# Debye temperature, volume per atom and Poisson's ratio of crystals that contain arsenic from calculation

Here you find 15 crystals that contain arsenic with their Debye temperature, volume per atom and Poisson's ratio, each calculated with PET-OMat-S+D3(BJ) in UPET 0.3.1.

\begin{tabular}{lrrrr}
\hline
crystal & structure & elastic Debye temperature (K) & volume per atom (Å³) & Poisson's ratio \\
\hline
Al3As2P & P3m1 & 418.3 & 21.893 & 0.27 \\
Al6SbAs3P2 & Cm & 389.6 & 22.816 & 0.28 \\
InBAsP & R3m & 364.9 & 19.261 & 0.26 \\
Al3SbAs2 & C222\_1 & 340.9 & 24.742 & 0.27 \\
GaBAsN & Amm2 & 330.8 & 16.528 & 0.36 \\
Ga5Sb2AsP2 & P1 & 316.9 & 23.840 & 0.25 \\
Al2In2SbAsP2 & Pm & 295.7 & 25.519 & 0.29 \\
Al2GaInSbAsP2 & Cm & 292.6 & 24.073 & 0.31 \\
Ga4InAs5 & I-4 & 288.9 & 23.985 & 0.27 \\
In5AsP4 & Imm2 & 274.3 & 26.136 & 0.29 \\
Ga5Sb4As & I-4 & 260.4 & 27.523 & 0.26 \\
InAs & zinc blende & 234.8 & 28.603 & 0.29 \\
In4BSb3As2 & Cm & 227.9 & 28.403 & 0.30 \\
In4Sb2AsP & P-42m & 214.4 & 30.942 & 0.30 \\
In2CuAsTe2 & I-4m2 & 198.7 & 29.385 & 0.32 \\
\hline
\end{tabular}

- The Debye temperature ranges from 198.7 K for In2CuAsTe2 up to 418.3 K for Al3As2P.
- In general, a larger volume per atom goes with a lower Debye temperature in this table.
- Al6SbAs3P2 does not fit this tendency: its volume per atom is larger than that of GaBAsN (22.816 Å³ against 16.528 Å³), yet its Debye temperature is higher, 389.6 K against 330.8 K.
- Split the table into the 9 crystals that contain indium and the rest. The mean Debye temperature is 265.8 K in the first group and 342.8 K in the second.